### Table of calculated electron affinity, mean nearest-neighbour distance and ionisation energy for sheets that contain selenium

Calculations with PBE+D3 in VASP 6.6.1 were carried out for 6 sheets that contain selenium. The table gives the resulting electron affinity, mean nearest-neighbour distance and ionisation energy.

| crystal | form | electron affinity (eV) | mean nearest-neighbour distance (Å) | ionisation energy (eV) |
|---|---|---|---|---|
| Sb2Se3 | 2 layers | 4.3 | 2.6754 | 5.062 |
| Bi2Te2Se | 3 layers | 4.7 | 3.0682 | 5.113 |
| As2Se3 | 2 layers | 4.7 | 2.6693 | 5.291 |
| Bi2Se3 | turned 180°, Se over Se | 5.1 | 2.9105 | 5.788 |
| Al2SeS | single layer | 4.0 | 2.3912 | 6.019 |
| SnSeS | 2 layers | 5.5 | 2.6486 | 6.307 |

Crystals with a higher ionisation energy tend to have a smaller mean nearest-neighbour distance, although the relation is not strict. The tendency does not hold for Bi2Te2Se and Sb2Se3: with 5.113 eV the ionisation energy of Bi2Te2Se is higher than the 5.062 eV of Sb2Se3, while the mean nearest-neighbour distance of Bi2Te2Se, 3.0682 Å, is larger than that of Sb2Se3, 2.6754 Å. At the two ends of the range in ionisation energy are Sb2Se3, with 5.062 eV, and SnSeS, with 6.307 eV.